For 16 crystals that contain boron, the elastic constant C11 and volume per atom listed here come from calculations with PET-OMat-S, carried out in UPET 0.3.1. The mean atomic mass listed in the table is not a result of the calculations. It follows directly from the chemical formula.

```json
[
  {"crystal": "Ga3InBBi5", "structure": "R3m", "C11 (GPa)": 57.44, "volume per atom (Å³)": 32.427, "mean atomic mass (u)": 137.97},
  {"crystal": "B2Te5", "structure": "I4/m", "C11 (GPa)": 55.29, "volume per atom (Å³)": 28.723, "mean atomic mass (u)": 94.23},
  {"crystal": "Ga4B3Sb7", "structure": "R3m", "C11 (GPa)": 100.81, "volume per atom (Å³)": 24.732, "mean atomic mass (u)": 83.12},
  {"crystal": "Al2BSbAs2", "structure": "P3m1", "C11 (GPa)": 95.46, "volume per atom (Å³)": 22.416, "mean atomic mass (u)": 56.06},
  {"crystal": "GaB3SbAs3", "structure": "R3m", "C11 (GPa)": 199.68, "volume per atom (Å³)": 17.442, "mean atomic mass (u)": 56.08},
  {"crystal": "YPd3B", "structure": "Pm-3m", "C11 (GPa)": 220.63, "volume per atom (Å³)": 16.098, "mean atomic mass (u)": 83.80},
  {"crystal": "Ti6SiSnB", "structure": "P-6", "C11 (GPa)": 233.28, "volume per atom (Å³)": 15.835, "mean atomic mass (u)": 49.42},
  {"crystal": "LiAgSi2B2", "structure": "P-3m1", "C11 (GPa)": 223.89, "volume per atom (Å³)": 13.681, "mean atomic mass (u)": 32.10},
  {"crystal": "GaB3As2N2", "structure": "R3m", "C11 (GPa)": 109.37, "volume per atom (Å³)": 11.488, "mean atomic mass (u)": 35.00},
  {"crystal": "AlB3As2N2", "structure": "R3m", "C11 (GPa)": 144.20, "volume per atom (Å³)": 11.199, "mean atomic mass (u)": 29.66},
  {"crystal": "BaB6", "structure": "Pm-3m", "C11 (GPa)": 364.69, "volume per atom (Å³)": 11.165, "mean atomic mass (u)": 28.88},
  {"crystal": "TiB", "structure": "I4_1/amd", "C11 (GPa)": 381.05, "volume per atom (Å³)": 10.621, "mean atomic mass (u)": 29.34},
  {"crystal": "Al2B2AsN3", "structure": "P3m1", "C11 (GPa)": 193.87, "volume per atom (Å³)": 10.449, "mean atomic mass (u)": 24.07},
  {"crystal": "Al2Ga3BN6", "structure": "P3m1", "C11 (GPa)": 396.83, "volume per atom (Å³)": 10.269, "mean atomic mass (u)": 29.83},
  {"crystal": "NaAgB2C2", "structure": "P-3m1", "C11 (GPa)": 479.39, "volume per atom (Å³)": 9.874, "mean atomic mass (u)": 29.42},
  {"crystal": "Al2GaBN4", "structure": "I-42m", "C11 (GPa)": 343.90, "volume per atom (Å³)": 9.565, "mean atomic mass (u)": 23.82}
]
```

The volume per atom and the elastic constant C11 tend to pull in opposite directions: where the volume per atom is larger, the elastic constant C11 is usually lower. Ti6SiSnB and Al2B2AsN3 go against the tendency: Ti6SiSnB has the larger volume per atom of the two (15.835 Å³ against 10.449 Å³), while its elastic constant C11 is higher (233.28 GPa against 193.87 GPa).